# Crystals of space group P6_3: formation energy, minimum direct gap and volume per atom

This table gathers the formation energy, minimum direct gap and volume per atom of 9 crystals of space group P6_3, all computed at the r2SCAN level with VASP 6.6.1.

```
crystal    formation energy (eV/atom)  minimum direct gap (eV)  volume per atom (Å³)
NaBeAgF4                       −2.653                     3.03                13.185
KAlSiO4                        −3.068                     5.30                14.412
KNaBeF4                        −3.255                     7.10                15.019
RbAlSiO4                       −3.066                     5.32                15.145
RbNaBeF4                       −3.263                     7.11                16.204
CsAlSiO4                       −3.062                     5.42                16.238
KScSiO4                        −3.121                     4.87                16.732
CsNaBeF4                       −3.271                     7.21                17.790
La3AgSnS7                      −1.771                     2.44                23.942
```

Crystals with a larger minimum direct gap tend, on the whole, to have a lower formation energy. One departure from the rule concerns CsAlSiO4 and KScSiO4. Although CsAlSiO4 has the larger minimum direct gap (5.42 eV, compared with 4.87 eV), its formation energy of −3.062 eV/atom is higher than the −3.121 eV/atom of KScSiO4. The largest minimum direct gap in the table belongs to CsNaBeF4 (7.21 eV), the smallest to La3AgSnS7 (2.44 eV).

Calculations of this kind cannot show whether all of these crystals can actually be made, and some of them exist only on paper.